Table of band gaps: crystals that contain aluminium

Calculated values of band gaps follow for 14 crystals that contain aluminium. Method: revPBE. Program: Quantum ESPRESSO 7.5. The structures used here were relaxed in advance at the r2SCAN level. The mean atomic mass comes from the formula, not from the calculations.

| crystal | band gap (eV) | mean atomic mass (u) |
|---|---|---|
| GaAl3As4 (Amm2) | 1.230 | 56.3 |
| Al3Sb2N (P3m1) | 0.000 | 56.4 |
| Al3GaSb4 (Amm2) | 0.590 | 79.7 |
| Al3P2N (P3m1) | 0.235 | 26.2 |
| Sc3AlInN5 (Cmcm) | 0.525 | 34.7 |
| Al3Ga5N8 (P3m1) | 2.596 | 33.9 |
| Hf3AlN (Cmcm) | 0.000 | 115.3 |
| Sc3Al2N5 (I4/mmm) | 0.371 | 25.9 |
| Sc6AlIn3N10 (Amm2) | 0.457 | 39.1 |
| Hf6Al2CN (C2/m) | 0.000 | 115.1 |
| Al3As2N (P3m1) | 0.000 | 40.8 |
| V3Al2N (P4_132) | 0.000 | 36.8 |
| Al3GaSb2As2 (Amm2) | 0.529 | 68.0 |
| Sc6Al3InN10 (Amm2) | 0.420 | 30.3 |

The band gap and the mean atomic mass appear unrelated across this table.